## Comparison of defect formation energy and maximum gap near the Fermi level across point defects in crystals that contain selenium

The table lists the defect formation energy and maximum gap near the Fermi level of 16 point defects in crystals that contain selenium, calculated with rev-vdW-DF2 in Quantum ESPRESSO 7.5.

| crystal | crystal structure | defect | defect formation energy (eV) | max. gap near the Fermi level (eV) |
|---|---|---|---|---|
| MoSeS | P6_3mc | Se vacancy, cell of 23 atoms | 2.8 | 0.20 |
| PdPtSe2S2 | P-1 | Se-on-Pt antisite (site 2 of 2), cell of 24 atoms | 1.6 | 0.23 |
| WMo3Se8 | Pmm2 | Se vacancy (site 1 of 4), cell of 23 atoms | 3.0 | 0.27 |
| Sb4Te2Se3S | Cm | Te-on-Se antisite (site 1 of 3), cell of 30 atoms | 0.3 | 0.28 |
| GeSnSeS | Pm | S vacancy (next to 3 Sn), cell of 31 atoms | 2.2 | 0.29 |
| WTeSe | P3m1 | Se vacancy (site 4 of 4), cell of 35 atoms | 3.4 | 0.29 |
| WMoTe2Se2 | P3m1 | W-on-Se antisite (next to 3 Mo), cell of 24 atoms | 5.2 | 0.31 |
| W2SeS3 | P3m1 | H interstitial, cell of 25 atoms | 1.7 | 0.45 |
| WMoSe4 | P-6m2 | W-on-Se antisite (next to 3 W), cell of 24 atoms | 5.7 | 0.47 |
| WMoTeSe3 | P3m1 | Te vacancy, cell of 23 atoms | 2.0 | 0.53 |
| GeSb2Se4 | – | Sb vacancy (site 2 of 2), sheet, cell of 27 atoms | 1.5 | 0.58 |
| W3MoSe8 | P-6m2 | Se vacancy (site 3 of 4), cell of 35 atoms | 3.1 | 0.69 |
| W2TeSe3 | P3m1 | Se-on-Te antisite (site 1 of 2), cell of 36 atoms | -1.0 | 0.69 |
| W2Mo2Te3Se5 | Cm | Te-on-Se antisite (site 1 of 5), cell of 24 atoms | 0.8 | 0.72 |
| W4Te7Se | Pm | Se-on-Te antisite (site 4 of 7), cell of 24 atoms | -0.7 | 0.74 |
| Sb4Se3S3 | P2_1/m | Sb vacancy (next to 5 S and 1 Se), cell of 39 atoms | 2.9 | 0.75 |

The data give no clear trend of defect formation energy with maximum gap near the Fermi level. The Se-on-Te antisite in W4Te7Se and the Sb vacancy in Sb4Se3S3 are close in maximum gap near the Fermi level, at 0.74 eV and 0.75 eV, yet well apart in defect formation energy, at -0.7 eV and 2.9 eV. Of all entries, the W-on-Se antisite in WMoSe4 has the highest defect formation energy, at 5.7 eV. The Se-on-Te antisite in W2TeSe3 has the lowest, at -1.0 eV. The defects are neutral. Their energies refer to atoms exchanged with the pure elements.